# Comparison of band gap, density, volume per atom and density of states near the Fermi level across crystals of space group Cm

All 12 crystals of space group Cm in the table were calculated in VASP with rev-vdW-DF2, and the band gap, density, volume per atom and density of states near the Fermi level given are the resulting values.

| crystal | band gap (eV) | density (g/cm³) | volume per atom (Å³) | DOS within 0.2 eV of the Fermi level (states/eV per atom) |
|---|---|---|---|---|
| Hf2WTe3S3 | 0.0 | 7.92 | 23.75 | 0.6 |
| ReWS4 | 0.0 | 7.76 | 17.78 | 0.4 |
| MoPbSe2S2 | 0.0 | 6.37 | 22.82 | 0.4 |
| Te3SeC | 0.0 | 6.14 | 25.61 | 0.3 |
| GaSbTeSe2 | 0.0 | 6.03 | 26.28 | 0.2 |
| GaInTeSe2 | 0.0 | 5.99 | 26.08 | 0.2 |
| Te3CS | 0.0 | 5.88 | 24.11 | 0.3 |
| Nb2PdSe3S3 | 0.0 | 5.63 | 20.48 | 0.2 |
| GeTe3S | 0.0 | 5.59 | 28.94 | 0.3 |
| SiTe3O | 0.0 | 5.44 | 26.06 | 0.3 |
| AlBSbN | 0.0 | 4.57 | 15.76 | 0.3 |
| AlB4Sb2N3 | 0.0 | 4.02 | 14.70 | 0.1 |

- In this set, AlB4Sb2N3 has the smallest volume per atom, at 14.70 Å³, and GeTe3S the largest volume per atom, at 28.94 Å³.
- We see no consistent pattern between the volume per atom and the density among these entries.
- For reference, density equals mean atomic mass over volume per atom. If the mass is in u and the volume in Å³, the factor 1.6605 converts the result to g/cm³.

It should be kept in mind that this sort of calculation does not establish whether the crystals can be made, and some are purely hypothetical.